# Computed minimum direct gaps of selected crystals that contain gallium

The table lists the minimum direct gaps of 12 crystals that contain gallium, calculated with MVS in VASP. Structural relaxation was performed with r2SCAN before the property calculations. Mean atomic mass is determined by the formula and was not computed.

```
crystal      structure  mean atomic mass (u)  minimum direct gap (eV)
GaAl3N4          P-43m                 25.84                    4.091
Be2GaCuS4        I-42m                 34.94                    2.974
Al2GaAsP2         P3m1                 43.43                    2.741
AlGaCu2S4        I-42m                 44.00                    1.756
ScGaCu2S4        I-42m                 46.25                    1.602
Al2Ga2SbP3        Amm2                 51.01                    1.072
Ga5AsP4           Imm2                 54.74                    2.118
AlGaAg2S4        I-42m                 55.09                    2.068
GaInAg2S4        I-42m                 66.07                    1.417
Al2Ga2SbAs3       Amm2                 67.49                    1.308
Al2GaIn2As5        R3m                 72.79                    1.610
GaAg2BiS4        I-42m                 77.84                    1.477
```

- The minimum direct gap ranges from 1.072 eV for Al2Ga2SbP3 to 4.091 eV for GaAl3N4.
- A higher mean atomic mass is mostly accompanied by a smaller minimum direct gap.
- For Al2GaIn2As5 and Al2Ga2SbP3 the trend does not hold: Al2GaIn2As5 has the higher mean atomic mass (72.79 u, 51.01 u for Al2Ga2SbP3), and its minimum direct gap of 1.610 eV is larger than the 1.072 eV of Al2Ga2SbP3.
- A further deviation occurs for AlGaAg2S4 and ScGaCu2S4. With mean atomic mass values of 55.09 u and 46.25 u, AlGaAg2S4 has the higher mean atomic mass, yet its minimum direct gap (2.068 eV) is larger than that of ScGaCu2S4 (1.602 eV).